Calculated Young's modulus, bulk modulus and maximum zone-centre phonon frequency without LO shift for crystals that contain scandium

The table lists Young's modulus, bulk modulus and maximum zone-centre phonon frequency without LO shift for 15 crystals that contain scandium. All values were calculated at the MACE-MPA-0 level with MACE.

| crystal | Young's modulus (GPa) | bulk modulus (GPa) | max. phonon at Γ, no LO shift (cm⁻¹) |
|---|---|---|---|
| ScNbGa2Sb2 (Amm2) | 114.14 | 91.43 | 205.44 |
| YScSb (P4/nmm) | 106.06 | 70.72 | 217.98 |
| Sc2CoPb (P4/mmm) | 81.08 | 73.85 | 223.37 |
| ScGaInAs3 (I4mm) | 78.36 | 55.73 | 239.18 |
| Sc3AuRu2 (P4/mmm) | 142.78 | 119.20 | 289.39 |
| ScVSi2Ge2 (Amm2) | 175.45 | 100.58 | 362.23 |
| ScNbSi2 (Pmc2_1) | 220.92 | 152.63 | 371.37 |
| Sc4AlIn3N8 (Pm) | 276.23 | 185.15 | 591.26 |
| Sc6InN7 (C2/m) | 344.37 | 186.38 | 599.82 |
| YScN2 (C2/m) | 336.64 | 183.12 | 610.54 |
| Sc2AlGaCd2O8 (Pm) | 110.92 | 143.65 | 639.32 |
| YSc3AlN5 (R3m) | 321.20 | 191.63 | 648.96 |
| ScGa5N6 (Cm) | 211.52 | 150.65 | 668.84 |
| ScAlO3 (cubic perovskite) | 313.96 | 216.41 | 844.56 |
| Li2Sc2SiGe3O12 (P1) | 113.17 | 101.40 | 928.95 |

The Young's modulus ranges from 78.36 GPa for ScGaInAs3 to 344.37 GPa for Sc6InN7. On the whole, the Young's modulus is higher in crystals whose bulk modulus is higher.

Sc2AlGaCd2O8 breaks the pattern when set beside ScVSi2Ge2. Its bulk modulus is higher (143.65 GPa against 100.58 GPa). Its Young's modulus, however, is lower (110.92 GPa against 175.45 GPa). The mean Young's modulus is 297.99 GPa for the 5 crystals that contain nitrogen. It is 145.68 GPa for all other entries. Whether each of these crystals can be made is an open question here. These calculations do not answer it. Some have never been made.